### Table of crystals that contain silicon with elastic constant C12, Debye temperature and density

The numbers below are calculated, not measured: elastic constant C12, Debye temperature and density for 8 crystals that contain silicon, obtained with SevenNet-l3i5 in SevenNet 0.13.0.

```
crystal,C12 (GPa),elastic Debye temperature (K),density (g/cm³)
Ir3Si (Cu3Au type),299.6,315.89,17.9
W5SiB2 (I4/mcm),255.3,363.95,15.6
CoPdSi (P6_3/mmc),228.4,343.96,8.6
FeRhSi (P-62m),158.9,345.10,7.6
ZnSiO3 (R3c),194.4,771.76,5.4
FeCoSi4 (R-3m),162.7,278.41,4.9
Si3Ge2Sn (P3m1),47.9,328.96,4.1
BaSc2Si2O8 (P-3),48.1,356.27,3.1
```

On the whole, density and elastic constant C12 rise together here. Where the density is higher, the elastic constant C12 is usually higher as well. FeRhSi and ZnSiO3 go against the trend. The density is higher for FeRhSi (7.6 g/cm³ versus 5.4 g/cm³), but the elastic constant C12 of FeRhSi (158.9 GPa) is lower than that of ZnSiO3 (194.4 GPa). The density ranges from 3.1 g/cm³ for BaSc2Si2O8 up to 17.9 g/cm³ for Ir3Si.